### Point defects in crystals that contain nitrogen: defect formation energy, outward shift of the neighbours and maximum shift of a host atom

We ran SevenNet-l3i5 calculations in SevenNet 0.13.0 for 16 point defects in crystals that contain nitrogen, and the table gives their defect formation energy, outward shift of the neighbours and maximum shift of a host atom.

| crystal | crystal structure | defect | defect formation energy (eV) | mean outward shift of neighbours (Å) | max. shift of a host atom (Å) |
|---|---|---|---|---|---|
| Al5InN6 | Cm | Al vacancy (site 5 of 5), cell of 35 atoms | 9.2 | 0.31 | 0.4 |
| GaAlN2 | P3m1 | Al vacancy (site 2 of 3), cell of 47 atoms | 8.7 | 0.24 | 0.3 |
| YSc4N5 | C2/m | Sc vacancy (site 2 of 2), cell of 29 atoms | 7.9 | 0.18 | 0.2 |
| GaInN2 | P3m1 | N-on-Ga antisite, cell of 36 atoms | 5.7 | 0.14 | 0.4 |
| Al2InN3 | P3m1 | In vacancy (site 1 of 2), cell of 35 atoms | 5.5 | 0.01 | 0.1 |
| ZrTi7N4 | Amm2 | N vacancy (site 2 of 3), cell of 23 atoms | 4.5 | 0.04 | 0.1 |
| CaCN2 | R-3m | C-on-N antisite, cell of 32 atoms | 3.4 | 0.13 | 0.2 |
| Sc6InN7 | C2/m | N vacancy (site 2 of 4), cell of 27 atoms | 2.3 | 0.04 | 0.1 |
| GdInN2 | R-3m | N vacancy, cell of 27 atoms | 1.9 | −0.04 | 0.1 |
| Al2GaIn3N6 | P3m1 | Ga-on-Al antisite (site 1 of 2), cell of 36 atoms | 1.6 | 0.07 | 0.1 |
| AlB4PN4 | R3m | P vacancy, cell of 39 atoms | 1.0 | −0.10 | 0.3 |
| TaMo3N4 | P-6m2 | Mo-on-Ta antisite, cell of 32 atoms | 0.4 | 0.00 | 0.1 |
| Zr2Hf2C3N | R-3m | Hf-on-Zr antisite, cell of 32 atoms | −0.3 | −0.03 | 0.0 |
| AlGa2BN4 | Pm | Al-on-Ga antisite (site 2 of 2), cell of 32 atoms | −1.9 | −0.06 | 0.1 |
| ScInN2 | P2/m | Sc-on-In antisite (site 2 of 2), cell of 24 atoms | −4.4 | −0.03 | 0.0 |
| Sc3In2N5 | Immm | Sc-on-In antisite, cell of 30 atoms | −4.5 | −0.04 | 0.1 |

- The defect formation energy and the outward shift of the neighbours tend to rise together: a higher defect formation energy usually comes with a larger outward shift of the neighbours.
- Compare the P vacancy in AlB4PN4 with the Sc-on-In antisite in ScInN2. With 1.0 eV, the P vacancy in AlB4PN4 has a higher defect formation energy than the Sc-on-In antisite in ScInN2 (−4.4 eV), and still its outward shift of the neighbours of −0.10 Å is smaller than that of the Sc-on-In antisite in ScInN2, which is −0.03 Å.
- The outward shift of the neighbours ranges from −0.10 Å for the P vacancy in AlB4PN4 up to 0.31 Å for the Al vacancy in Al5InN6.

The defects are neutral, and their energies refer to atoms exchanged with the pure elements.